## Crystals that contain molybdenum compared by volume per atom, density of states near the Fermi level and formation energy

Here we compare 11 crystals that contain molybdenum. We calculate their volume per atom, density of states near the Fermi level and formation energy with PBE, using Quantum ESPRESSO. Unlike the other columns, the mean atomic mass is not a calculated result but follows from the formula.

| crystal | structure | volume per atom (Å³) | mean atomic mass (u) | DOS within 0.2 eV of the Fermi level (states/eV per atom) | formation energy (eV/atom) |
|---|---|---|---|---|---|
| HfTi3MoN5 | R3m | 10.1 | 48.81 | 0.470 | −1.397 |
| Ba2TiMoO6 | Fm-3m | 13.3 | 51.45 | 0.352 | −2.735 |
| Mo3N2 | R3m | 11.3 | 63.17 | 0.543 | −0.198 |
| Mo2GeC | P-6m2 | 13.0 | 69.14 | 0.438 | −0.014 |
| FeMo2 | Fmmm | 14.5 | 82.58 | 0.689 | 0.072 |
| CoRu5Mo2 | Amm2 | 13.8 | 94.52 | 0.891 | −0.046 |
| NbMo3 | P4/mmm | 16.3 | 95.19 | 0.510 | −0.081 |
| TaMoN | P3m1 | 13.0 | 96.97 | 0.644 | −0.458 |
| Ru3Mo | P-6m2 | 14.2 | 99.79 | 0.979 | 0.041 |
| AgMo | Cmmm | 16.4 | 101.91 | 0.724 | 0.505 |
| W3Mo | P4_2/mmc | 16.3 | 161.87 | 0.416 | 0.086 |

On the whole, the crystals with the higher mean atomic mass also have the larger volume per atom. Compare TaMoN and FeMo2. The mean atomic mass of TaMoN is higher, 96.97 u against 82.58 u, but its volume per atom is smaller: 13.0 Å³ against 14.5 Å³. Compare also Ru3Mo and NbMo3: the mean atomic mass is 99.79 u for Ru3Mo and 95.19 u for NbMo3, so Ru3Mo has the higher mean atomic mass. The volume per atom, however, is smaller for Ru3Mo (14.2 Å³) than for NbMo3 (16.3 Å³).

As a rule, PBE slightly overestimates volumes, which makes the densities slightly too low.